This brief covers 7 crystals that contain cobalt. Their formation energy and mean nearest-neighbour distance, as listed in the table, were calculated with PBEsol in VASP. Mean atomic mass is included as a quantity fixed by the formula, independent of the calculations.

| crystal | formation energy (eV/atom) | mean atomic mass (u) | mean nearest-neighbour distance (Å) |
|---|---|---|---|
| Co2NiRuSi8 (R3m) | -0.5011 | 42 | 2.30 |
| Co3PtSi8 (Cmmm) | -0.5685 | 50 | 2.30 |
| CoNiSiGe (Pmn2_1) | -0.4759 | 55 | 2.28 |
| Fe5Co4Pd (P4/m) | 0.0211 | 62 | 2.43 |
| Co4CuPt3O8 (R-3m) | -0.9362 | 63 | 1.91 |
| Co3Ni4Ge4 (P3m1) | -0.2564 | 64 | 2.34 |
| CoNiTe4 (P-3m1) | -0.2560 | 105 | 2.54 |

Among the crystals listed, Fe5Co4Pd has the highest formation energy (0.0211 eV/atom) and Co4CuPt3O8 the lowest (-0.9362 eV/atom). In general, the formation energy is higher where the mean nearest-neighbour distance is larger, although the trend is not strict. The tendency does not hold for Co3PtSi8 and CoNiSiGe. Although Co3PtSi8 has a larger mean nearest-neighbour distance (2.30 Å, against 2.28 Å for CoNiSiGe), its formation energy of -0.5685 eV/atom is lower than the -0.4759 eV/atom of CoNiSiGe.